# Results on densities of states near the Fermi level for crystals of three elements

This report covers 13 crystals of three elements. Their densities of states near the Fermi level were obtained from LDA calculations carried out in FLEUR and are given in the following table. The geometries were not relaxed in the present calculations. They had been relaxed earlier with rVV10. The mean atomic mass is included for reference. It is obtained from the formula and does not depend on the calculations.

| crystal | structure | DOS within 0.2 eV of the Fermi level (states/eV per atom) | mean atomic mass (u) |
|---|---|---|---|
| Sb2As2S3 | R-3m | 0.2 | 70 |
| B2SbN | P-3m1 | 0.2 | 39 |
| ZnCuO2 | P4mm | 0.2 | 40 |
| Sb2P2S3 | R-3m | 0.3 | 57 |
| NbSn2S6 | P-3m1 | 0.3 | 58 |
| HfVS4 | P-3m1 | 0.3 | 60 |
| CdPtSb3 | I4mm | 0.5 | 135 |
| TaSbS4 | P-6m2 | 0.6 | 72 |
| NbSbSe4 | P-6m2 | 0.8 | 88 |
| RePBr | P-6m2 | 0.9 | 99 |
| V2Ge2Te5 | P-3m1 | 0.9 | 98 |
| IrOsSe4 | P2/m | 1.0 | 116 |
| ReSbBr | P-6m2 | 1.1 | 129 |

Crystals with a higher density of states near the Fermi level tend to have a higher mean atomic mass as well, although the relation is not strict. One departure from the trend concerns V2Ge2Te5 and CdPtSb3. With a density of states near the Fermi level of 0.9 states/eV per atom, V2Ge2Te5 lies above CdPtSb3 at 0.5 states/eV per atom, but its mean atomic mass, 98 u, is lower than that of CdPtSb3, 135 u. Averaged over the 5 crystals that contain sulfur, the density of states near the Fermi level is 0.3 states/eV per atom. For the remaining crystals the mean is 0.7 states/eV per atom.